# Crystals of four elements with their calculated mean nearest-neighbour distance and degree of spin polarisation near the Fermi level

The mean nearest-neighbour distance and degree of spin polarisation near the Fermi level of 7 crystals of four elements are collected here. Each value is the result of a calculation with PBE in the unnamed code.

| crystal | mean nearest-neighbour distance (Å) | degree of spin polarisation (%) |
|---|---|---|
| ErAgSO (I-4m2) | 2.48 | 95.5 |
| GaTlCo4Re2 (R-3m) | 2.46 | 10.9 |
| TaCrMoC3 (P3m1) | 2.15 | 0.4 |
| SrZrTi2O6 (R32) | 2.04 | 62.1 |
| SrHfFe2O6 (P4/mmm) | 2.02 | 59.4 |
| AlFe6AsN2 (I-42m) | 2.00 | 14.7 |
| SrMgVO4 (I4mm) | 1.97 | 83.9 |

The degree of spin polarisation near the Fermi level and the mean nearest-neighbour distance show no clear relation in this table. The mean degree of spin polarisation near the Fermi level is 75.2 % for the 4 crystals that contain oxygen and 8.7 % for all others.